**Computed mean nearest-neighbour distance and density for crystals of four elements**

For 7 crystals of four elements, the mean nearest-neighbour distance and density come from calculations with PBEsol+D3(BJ)+U in VASP 6.6.1. The table collects them.

```
crystal     structure  mean nearest-neighbour distance (Å)  density (g/cm³)
ZnCu2GeS4       I-42m                                 2.24            4.693
ZnCu2GeSe4      I-42m                                 2.36            5.889
ZnCdSeS          P3m1                                 2.39            5.389
ZnCdSn2As4        I-4                                 2.48            5.808
ZnCdTeSe         Pmm2                                 2.51            5.994
ZnHgTeSe         Pmm2                                 2.52            7.306
ZnCu2GeTe4      I-42m                                 2.52            6.316
```

Down the group, the mean nearest-neighbour distance rises without a break: ZnCu2GeS4 2.24 Å, ZnCu2GeSe4 2.36 Å, ZnCu2GeTe4 2.52 Å. In general, a larger mean nearest-neighbour distance goes with a higher density. ZnCdSeS and ZnCu2GeSe4 break the tendency. With 2.39 Å, ZnCdSeS has a larger mean nearest-neighbour distance than ZnCu2GeSe4, which has 2.36 Å. Yet the density of ZnCdSeS, 5.389 g/cm³, is lower than that of ZnCu2GeSe4, 5.889 g/cm³. With almost equal mean nearest-neighbour distances (2.51 Å and 2.52 Å), ZnCdTeSe and ZnHgTeSe still differ clearly in density: 5.994 g/cm³ against 7.306 g/cm³.

Calculations of this kind do not tell us whether each crystal can be made. Some of them exist only on paper.